Films with (101) faces: density of states near the Fermi level and work function

Calculations with PBE in VASP 6.6.1 gave the density of states near the Fermi level and work function of 6 films with (101) faces, which are listed in the table.

| crystal | crystal structure | film | DOS within 0.2 eV of the Fermi level (states/eV per atom) | work function (eV) |
|---|---|---|---|---|
| NbNiSi(101) | P4_2/mmc | 6.6 Å | 1.10 | 3.49 |
| SrRh2Ge2(101) | I4/mmm | 7.9 Å | 0.69 | 4.25 |
| TiCu(101) | P4/nmm | 16.6 Å | 0.81 | 4.29 |
| AgAu(101) | – | 10 Å, Ag at the surface | 0.31 | 4.83 |
| CuAgAu2(101) | – | 10 Å, Cu at the surface | 0.30 | 4.91 |
| CoIrSi4(101) | P4/mmm | 9.6 Å | 0.51 | 5.02 |

Where the work function was larger, the density of states near the Fermi level was mostly lower. Not every pair followed it. TiCu(101) had a larger work function than SrRh2Ge2(101) (4.29 eV against 4.25 eV), but a density of states near the Fermi level of 0.81 states/eV per atom, which was higher than the 0.69 states/eV per atom of SrRh2Ge2(101). The highest density of states near the Fermi level in the table belonged to NbNiSi(101) (1.10 states/eV per atom), the lowest to CuAgAu2(101) (0.30 states/eV per atom).